## Formation energy, density and mean nearest-neighbour distance across crystals of space group Cmc2_1

Here are the formation energy, density and mean nearest-neighbour distance of 20 crystals of space group Cmc2_1, as obtained from PBEsol calculations with Quantum ESPRESSO. The mean atomic mass column needs no calculation, since it is fixed by the formula.

```
crystal    mean atomic mass (u)  formation energy (eV/atom)  density (g/cm³)  mean nearest-neighbour distance (Å)
Al4CO4                    20.44                      -2.299             2.71                               1.8076
Na2GeO3                   27.77                      -1.827             3.31                               1.9325
Cs2S3                     72.40                      -0.887             3.65                               2.6014
Al3SbAs2                  58.76                      -0.317             3.94                               2.4947
Sc2ZrO5                   32.64                      -3.601             4.07                               2.0321
NaCuO2                    29.63                      -0.979             4.12                               1.9503
Sc2GaN3                   33.61                      -1.397             4.49                               2.0043
Si2Sb2O                   63.14                      -0.480             4.50                               2.0449
Zn3Se2S                   64.36                      -0.711             5.03                               2.3603
Cs2Te3                   129.72                      -0.749             5.10                               3.2204
Zr3N2O3                   43.71                      -2.681             5.13                               2.0710
Ba2YScSe5                 89.26                      -1.932             5.22                               2.8040
Ba2YInSe5                 97.03                      -1.647             5.56                               2.7966
SiSn2C3                   50.26                       0.430             6.06                               1.9819
TaAlO4                    45.32                      -2.767             6.35                               1.8410
Ag2GeO3                   56.06                      -0.837             6.65                               1.9246
Hf2N2O                    80.20                      -2.097             6.67                               1.9772
TaNb2N5                   54.60                      -1.067             7.17                               1.9907
Ta2NbN5                   65.61                      -1.126             8.60                               1.9894
Hf3N2O3                   76.44                      -2.771             9.19                               2.0531
```

There is a tendency for the mean nearest-neighbour distance to be larger where the mean atomic mass is higher. Hf2N2O and Zr3N2O3 go against this: the mean atomic mass of Hf2N2O is higher (80.20 u against 43.71 u), yet its mean nearest-neighbour distance is smaller (1.9772 Å against 2.0710 Å). The extremes of the mean nearest-neighbour distance are Cs2Te3 at 3.2204 Å and Al4CO4 at 1.8076 Å.